### Results for films that contain niobium: density of states near the Fermi level and work function

This table collects calculated values of density of states near the Fermi level and work function for 13 films that contain niobium. The calculations used PBEsol as implemented in VASP.

```json
[
  {"crystal": "Zr5Ti3Nb2(100)", "crystal structure": "–", "film": "8 Å, Nb at the surface", "DOS within 0.2 eV of the Fermi level (states/eV per atom)": 1.359, "work function (eV)": 3.529},
  {"crystal": "TaNb2Ru9(0001)", "crystal structure": "P-3m1", "film": "6.7 Å", "DOS within 0.2 eV of the Fermi level (states/eV per atom)": 1.284, "work function (eV)": 4.815},
  {"crystal": "TiTa2NbO8(010)", "crystal structure": "Imm2", "film": "10.3 Å", "DOS within 0.2 eV of the Fermi level (states/eV per atom)": 0.472, "work function (eV)": 3.833},
  {"crystal": "TaNbN(100)", "crystal structure": "P4/nmm", "film": "6.2 Å", "DOS within 0.2 eV of the Fermi level (states/eV per atom)": 0.809, "work function (eV)": 3.697},
  {"crystal": "NbCo3(111)", "crystal structure": "Cu3Au type", "film": "4.1 Å", "DOS within 0.2 eV of the Fermi level (states/eV per atom)": 1.943, "work function (eV)": 4.748},
  {"crystal": "NbFeCoSi(110)", "crystal structure": "F-43m", "film": "6.2 Å", "DOS within 0.2 eV of the Fermi level (states/eV per atom)": 0.865, "work function (eV)": 4.388},
  {"crystal": "Ta3Nb3P2C4(10-10)", "crystal structure": "–", "film": "8 Å, P at the surface", "DOS within 0.2 eV of the Fermi level (states/eV per atom)": 0.673, "work function (eV)": 4.997},
  {"crystal": "Ti3Nb2Ge10(001)", "crystal structure": "–", "film": "11 Å, Nb at the surface", "DOS within 0.2 eV of the Fermi level (states/eV per atom)": 0.833, "work function (eV)": 4.247},
  {"crystal": "NbVS4(010)", "crystal structure": "Cmmm", "film": "12.4 Å", "DOS within 0.2 eV of the Fermi level (states/eV per atom)": 0.681, "work function (eV)": 5.347},
  {"crystal": "HfNb2B6(11-20)", "crystal structure": "–", "film": "9 Å, Hf at the surface", "DOS within 0.2 eV of the Fermi level (states/eV per atom)": 0.141, "work function (eV)": 4.486},
  {"crystal": "Ta2NbSi6(001)", "crystal structure": "–", "film": "13 Å, Ta at the surface", "DOS within 0.2 eV of the Fermi level (states/eV per atom)": 0.652, "work function (eV)": 4.232},
  {"crystal": "Nb3V(100)", "crystal structure": "Pmma", "film": "9.6 Å", "DOS within 0.2 eV of the Fermi level (states/eV per atom)": 1.097, "work function (eV)": 3.707},
  {"crystal": "Nb2Mo3(110)", "crystal structure": "I4/mmm", "film": "9.0 Å", "DOS within 0.2 eV of the Fermi level (states/eV per atom)": 0.784, "work function (eV)": 4.515}
]
```

The work function ranges from 3.529 eV for Zr5Ti3Nb2(100) to 5.347 eV for NbVS4(010). The density of states near the Fermi level does not follow the work function in any evident way. A mean work function of 3.870 eV holds for the 3 crystals that contain titanium. The rest have a mean of 4.493 eV.